### A comparison of band gap and energy above the bulk among sheets that contain iodine

For 8 sheets that contain iodine, the band gap and energy above the bulk were calculated with PBE+D3(BJ) using CP2K 2026.2, and the results are collected in the following table.

| crystal | form | band gap (eV) | energy above the bulk (J/m²) |
|---|---|---|---|
| SnPbI4 | 3 layers | 2.122 | 0.20 |
| AsI3 | 3 layers | 1.921 | 0.21 |
| CdI2 | 2 layers | 2.583 | 0.21 |
| HgI2 | 5 layers | 1.174 | 0.24 |
| MgI2 | single layer | 3.629 | 0.24 |
| LaIO | single layer | 3.892 | 0.34 |
| ZnAl2P2I2 | 2 layers | 1.072 | 0.37 |
| LiIO4 | single layer | 2.031 | 0.61 |

Of the crystals listed, LiIO4 has the highest energy above the bulk (0.61 J/m²), while the lowest energy above the bulk belongs to SnPbI4 (0.20 J/m²). Here the energy above the bulk varies without any evident dependence on the band gap.